Change in volume per atom and distance to the site's neighbours of point defects in crystals that contain sulfur

For 16 point defects in crystals that contain sulfur we calculated the change in volume per atom and distance to the site's neighbours with MACE-MPA-0+D3(BJ) in MACE, and the table collects those values.

| crystal | crystal structure | defect | change in volume (%) | mean distance to neighbours (Å) |
|---|---|---|---|---|
| ZnHgS2 | Cm | 11.1% Al | −1.90 | 2.2693 |
| Al2SeS | R3m | P-doped, cell of 32 atoms | 0.75 | 2.3228 |
| Ga2SeS | P-6m2 | 25% P | 0.20 | 2.3290 |
| SnS2 | CdI2 type | B-doped, cell of 27 atoms | −2.25 | 2.3588 |
| MgZn3Se2S2 | P3m1 | Cu-doped, cell of 32 atoms | −0.25 | 2.3971 |
| W4Se3S5 | Pm | 25% V | −0.57 | 2.3997 |
| GeS2 | P4_2/nmc | Sn-doped, cell of 24 atoms | 2.44 | 2.4141 |
| TiSnS4 | P-3m1 | Ta-doped, cell of 24 atoms | 0.43 | 2.4724 |
| Mo4Se5S3 | Cm | Ta-doped, cell of 24 atoms | 0.28 | 2.5285 |
| ZrHfTi2S8 | P2/m | Sc-doped, cell of 24 atoms | 1.71 | 2.5505 |
| WMoSe2S2 | P-6m2 | 11.1% Sb | 1.19 | 2.5605 |
| Mo2SeS3 | Pmn2_1 | 12.5% Sb | 2.21 | 2.6060 |
| Ga2In2Se3S | P3m1 | 25% Cd | 1.46 | 2.6151 |
| HfS2 | CdI2 type | Cl-doped, −3% biaxial strain in the (0001) plane, cell of 27 atoms | 0.93 | 2.6182 |
| W2SeS3 | P3m1 | Bi-doped, cell of 24 atoms | 4.57 | 2.6745 |
| MoTeS | Cm | 25% Bi | 8.17 | 3.0080 |

If you sort by distance to the site's neighbours, you'll see that the change in volume per atom mostly goes up along with it, so a larger distance to the site's neighbours tends to come with a larger change in volume per atom. Against the trend, Cl-doped HfS2 has a larger distance to the site's neighbours than Sn-doped GeS2, 2.6182 Å against 2.4141 Å, and a change in volume per atom that is smaller, 0.93 % against 2.44 %. Another case of the same kind is W4Se3S5 with 25% V next to P-doped Al2SeS. Here W4Se3S5 with 25% V sits at 2.3997 Å in distance to the site's neighbours and P-doped Al2SeS at 2.3228 Å, so W4Se3S5 with 25% V is the one whose distance to the site's neighbours is larger. Even so, W4Se3S5 with 25% V has a change in volume per atom of −0.57 %, which is smaller than the 0.75 % of P-doped Al2SeS. Take the 4 crystals that contain molybdenum. Their mean change in volume per atom is 2.96 %. For the remaining crystals it's 0.63 %. The change in volume per atom spans from −2.25 % for B-doped SnS2 up to 8.17 % for MoTeS with 25% Bi.